This memo reports maximum atomic spin moment and gap between filled and empty levels for 15 point defects in crystals that contain sodium. All values come from HSE06 calculations in VASP. The structures are relaxed with PBEsol first and then used as they are.

| crystal | crystal structure | defect | max. spin moment of an atom (μB) | gap between filled and empty levels (eV) |
|---|---|---|---|---|
| NaScO2 | R-3m | Pb-doped, +4.5% biaxial strain in the (0001) plane, cell of 28 atoms | 0.19 | 0.000 |
| Na5BrCl4 | R-3m | Cl vacancy (site 1 of 2), cell of 29 atoms | 0.02 | 0.678 |
| PaNa3F8 | I4/mmm | 6.25% O | 0.73 | 3.554 |
| NaCrO2 | R-3m | S-doped, cell of 28 atoms | 2.90 | 4.275 |
| Na3LiS4 | P3m1 | 12.5% N | 0.52 | 0.000 |
| Na3In2CoO6 | C2/m | 5.56% N | 0.47 | 1.964 |
| Na2NiO2 | Immm | 25% Al, −0.5% biaxial strain in the (100) plane | 1.17 | 0.882 |
| NaSbO3 | R-3 | Na vacancy, cell of 39 atoms | 0.15 | 0.000 |
| NaSbTeSe | R3m | Se-on-Sb antisite, cell of 28 atoms | 0.17 | 0.451 |
| NaCoF4 | Cmmm | 6.25% O | 3.30 | 3.103 |
| NaI | rock salt | 25% Te | 0.46 | 0.000 |
| NaAgBr2 | R-3m | S-doped, cell of 28 atoms | 0.29 | 0.726 |
| Na3AuS2 | R-3c | 25% As | 0.33 | 0.000 |
| Na2PdC2 | P-3m1 | 16.7% B, −1.2% biaxial strain in the (0001) plane | 0.24 | 0.000 |
| NaHO | P2_1/m | H vacancy, cell of 23 atoms | 0.73 | 2.759 |

NaCoF4 with 6.25% O has the largest maximum atomic spin moment in the table, at 3.30 μB, and the Cl vacancy in Na5BrCl4 the smallest, at 0.02 μB. The maximum atomic spin moment and the gap between filled and empty levels mostly increase together across the table. Compare Na3LiS4 with 12.5% N and the Cl vacancy in Na5BrCl4. The maximum atomic spin moment of Na3LiS4 with 12.5% N is larger, 0.52 μB against 0.02 μB, yet its gap between filled and empty levels of 0.000 eV is smaller than the 0.678 eV of the Cl vacancy in Na5BrCl4.